## Calculated elastic constant C13 and volume per atom of crystals of three elements

The following table gives 7 crystals of three elements together with their elastic constant C13 and volume per atom, as obtained from PET-MAD-S 1.6 calculations run in UPET.

```
crystal             C13 (GPa)  volume per atom (Å³)
Zr2RuN (P6_3/mmc)      129.73                 15.25
Ga2BN3 (R3)            108.11                  9.35
Ga2PN (P3m1)            65.71                 15.59
Ti3AlB2 (P6_3/mmc)      80.26                 13.80
ZnInAg6 (P4/mmm)        72.94                 17.53
TiWGe2 (P4mm)           92.45                 15.53
Si3Sn4Pb9 (P3m1)        26.08                 35.60
```

Crystals with a higher elastic constant C13 tend to have a smaller volume per atom, although the trend is not strict. Zr2RuN and Ga2BN3 are an example that does not fit. Although the elastic constant C13 of Zr2RuN is higher (129.73 GPa, versus 108.11 GPa for Ga2BN3), its volume per atom is larger (15.25 Å³, versus 9.35 Å³). Taking the mean volume per atom of the 3 crystals that contain nitrogen gives 13.40 Å³, and the same mean for all the others gives 20.62 Å³. The volume per atom is largest for Si3Sn4Pb9 (35.60 Å³) and smallest for Ga2BN3 (9.35 Å³).